A table of crystals of the Cu3Au type with their elastic constant C11, Debye temperature, density and longitudinal speed of sound

Let us work through a set of 12 crystals of the Cu3Au type. Their elastic constant C11, Debye temperature, density and longitudinal speed of sound were calculated with VASP at the rev-vdW-DF2 level and are listed below.

```
crystal  C11 (GPa)  elastic Debye temperature (K)  density (g/cm³)  longitudinal speed of sound (km/s)
TiZn3        130.5                          347.0            6.851                               4.890
PtRu3        512.9                          498.8           14.837                               6.240
Cu3Pt        219.3                          306.1           12.590                               4.494
MnPt3        324.7                          313.6           17.877                               4.490
YGa3         120.2                          304.2            6.444                               4.345
Pd3Pt        244.8                          258.1           14.236                               4.396
NiPt3        333.5                          297.5           18.650                               4.426
LuGa3        122.1                          266.1            8.726                               3.757
LiGa3         78.1                          240.8            5.403                               3.631
Zn3Mo        218.5                          413.3            8.546                               5.378
MgGa3         64.2                          189.3            5.259                               3.501
NiPd3        235.1                          324.2           11.219                               4.881
```

Comparing the columns, crystals with a higher density mostly have a higher elastic constant C11 as well. An exception appears with Cu3Pt and NiPd3. Although Cu3Pt has the higher density (12.590 g/cm³ against 11.219 g/cm³), its elastic constant C11 of 219.3 GPa is lower than the 235.1 GPa of NiPd3. If we pick out the 5 crystals that contain platinum, their mean density is 15.638 g/cm³, compared with 7.493 g/cm³ for the remaining ones. The density ranges from 5.259 g/cm³ for MgGa3 up to 18.650 g/cm³ for NiPt3.